# Calculated density and volume per atom for crystals of three elements

Calculations with PBE in VASP supplied the density and volume per atom for the 12 crystals of three elements listed here. The mean atomic mass is included for reference. It depends only on the formula and not on any calculation.

| crystal | structure | mean atomic mass (u) | density (g/cm³) | volume per atom (Å³) |
|---|---|---|---|---|
| BeCdO2 | Amm2 | 38.4 | 6.1 | 10.51 |
| Ga2SnO4 | I-42m | 46.0 | 4.8 | 15.84 |
| Ga3InN4 | P3m1 | 47.5 | 6.2 | 12.80 |
| ScAl2N3 | P3m1 | 23.5 | 3.2 | 12.04 |
| ZrTa2C2 | P4mm | 95.4 | 8.2 | 19.37 |
| Be2CdSe3 | P-3m1 | 61.2 | 4.8 | 21.40 |
| MgZnTe3 | cubic perovskite | 94.5 | 5.2 | 30.36 |
| ZrTi2C3 | I4/mmm | 37.2 | 5.5 | 11.24 |
| InWSe3 | cubic perovskite | 107.1 | 7.1 | 25.21 |
| Na2Sr2Te3 | P6/mmm | 86.3 | 3.7 | 39.04 |
| Mg3CdSe4 | Cm | 62.7 | 3.8 | 27.67 |
| Na3TeH | Pm-3m | 39.5 | 3.0 | 21.57 |

The spread in volume per atom is bounded by BeCdO2, at 10.51 Å³, and Na2Sr2Te3, at 39.04 Å³. A higher mean atomic mass usually goes along with a larger volume per atom, although the pattern is not strict. One departure from the rule concerns ZrTa2C2 and Mg3CdSe4. Although ZrTa2C2 has the higher mean atomic mass (95.4 u, compared with 62.7 u), its volume per atom of 19.37 Å³ is smaller than the 27.67 Å³ of Mg3CdSe4. InWSe3 and Na2Sr2Te3 form another exception: InWSe3 has the higher mean atomic mass (107.1 u against 86.3 u), yet its volume per atom of 25.21 Å³ is smaller than the 39.04 Å³ of Na2Sr2Te3. For the 3 members of the table that contain tellurium, the mean volume per atom comes to 30.32 Å³. The other crystals reach a mean of 17.34 Å³.